Results for crystals of space group P4/mmm: formation energy and density of states near the Fermi level

We calculate the formation energy and density of states near the Fermi level of 9 crystals of space group P4/mmm with PBEsol, using Quantum ESPRESSO, and collect the values in the table below.

```
crystal     formation energy (eV/atom)  DOS within 0.2 eV of the Fermi level (states/eV per atom)
GaInB2N4                         0.787                                                       0.09
NiCu3                            0.012                                                       0.56
BaSn2PbSe6                      -0.465                                                       0.41
TaCrN2                          -0.884                                                       0.44
ScP2S4I                         -0.540                                                       0.28
HfCdSeO2                        -1.839                                                       0.23
HfTi2NiSi4                      -0.503                                                       0.57
Ti2GeSnS6                       -0.583                                                       0.35
MnFeCo6                          0.070                                                       1.49
```

GaInB2N4 has the highest formation energy in the table, 0.787 eV/atom, and HfCdSeO2 has the lowest, -1.839 eV/atom. The table shows no clear relation between the formation energy and the density of states near the Fermi level.

Not every crystal here is known to exist outside of calculations, and this kind of calculation cannot settle whether it can be made.